## Lattice parameter c, mean nearest-neighbour distance, shear modulus and refractive index of crystals of the CdI2 type

What the table holds is the lattice parameter c, mean nearest-neighbour distance, shear modulus and refractive index of 10 crystals of the CdI2 type, and every value comes from a PBE+D3(BJ) calculation run in VASP.

| crystal | c (Å) | mean nearest-neighbour distance (Å) | shear modulus (GPa) | long-wavelength refractive index |
|---|---|---|---|---|
| HfSe2 | 6.08 | 2.666 | 27 | 3.58 |
| ZrS2 | 5.72 | 2.557 | 28 | 3.18 |
| HfS2 | 5.76 | 2.536 | 29 | 3.01 |
| SnS2 | 5.80 | 2.582 | 23 | 2.84 |
| MgI2 | 6.83 | 2.911 | 11 | 2.09 |
| HfO2 | 4.63 | 2.098 | 41 | 2.01 |
| CdCl2 | 5.80 | 2.655 | 10 | 1.87 |
| MgBr2 | 6.26 | 2.670 | 11 | 1.85 |
| MgCl2 | 5.85 | 2.500 | 13 | 1.70 |
| BaCl2 | 5.37 | 3.088 | 6 | 1.66 |

If we look down the refractive index column, HfSe2 has the highest refractive index, 3.58, while BaCl2 has the lowest refractive index, 1.66. On the whole, refractive index and shear modulus go up together, in the sense that crystals whose refractive index is higher mostly have a higher shear modulus. Not every pair fits. With 3.58, HfSe2 has a higher refractive index than HfO2 (2.01), and still its shear modulus of 27 GPa is lower than that of HfO2, 41 GPa. Swap one element for the next one down its group, keep the rest, and the refractive index increases at every step: MgCl2 1.70, MgBr2 1.85, MgI2 2.09.